# Crystals that contain phosphorus: maximum zone-centre phonon frequency without LO shift, band gap, minimum optical phonon frequency and Poisson's ratio

Set out below are the maximum zone-centre phonon frequency without LO shift, band gap, minimum optical phonon frequency and Poisson's ratio of 6 crystals that contain phosphorus. Every value was calculated with the unnamed plane-wave code, using PBEsol.

```
crystal   structure  max. phonon at Γ, no LO shift (cm⁻¹)  band gap (eV)  min. optical phonon at Γ (cm⁻¹)  Poisson's ratio
In5AsP3N       Imm2                                   389          0.000                            43.52             0.31
NaHgP        P6_3mc                                   230          0.000                            19.91             0.32
Ta2BP          R-3m                                   640          0.000                           131.64             0.25
Nb2As3P          Cm                                   348          0.000                           132.18             0.22
Hf2AsP     P6_3/mmc                                   390          0.000                            82.96             0.26
GaIn2P3        Imm2                                   361          0.807                            66.12             0.28
```

The order by minimum optical phonon frequency is the exact reverse of the order by Poisson's ratio in this table. The extremes of Poisson's ratio are found in NaHgP (0.32) and Nb2As3P (0.22).